Summary of band gaps for crystals that contain germanium

This memo collects calculated band gaps for 12 crystals that contain germanium. The calculations were run with LDA in Elk 10.4.9. Before these calculations, the structures were relaxed with r2SCAN+rVV10. Unlike the other columns, the mean atomic mass comes from the formula alone, not from the calculations.

| crystal | mean atomic mass (u) | band gap (eV) |
|---|---|---|
| GeSnO3 (R-3) | 47.9 | 2.648 |
| CdGeSe (P3m1) | 88.0 | 0.000 |
| GeO (P4/nmm) | 44.3 | 0.876 |
| GeSiC2 (P-6m2) | 31.2 | 1.494 |
| Ge2TeSe (Pmn2_1) | 88.0 | 0.375 |
| Ge4Te2SeS (Pm) | 82.1 | 0.420 |
| GeSnO2 (P4/nmm) | 55.8 | 0.729 |
| Sc2Ge2O5 (P-3m1) | 35.0 | 0.968 |
| SiGe2C (P-6m2) | 46.3 | 0.000 |
| Ge2Sb2Te5 (P-3m1) | 114.1 | 0.360 |
| GeH (P-3m1) | 36.8 | 0.791 |
| Ge2Sn2Te2SeS (Pm) | 93.6 | 0.331 |

The mean band gap is 1.305 eV for the 4 crystals that contain oxygen, and 0.471 eV for all the others. The band gap and the mean atomic mass mostly move in opposite directions. A crystal with a larger band gap usually has a lower mean atomic mass. One exception: Ge2TeSe has a larger band gap than SiGe2C (0.375 eV against 0.000 eV), while the mean atomic mass of Ge2TeSe is higher (88.0 u against 46.3 u).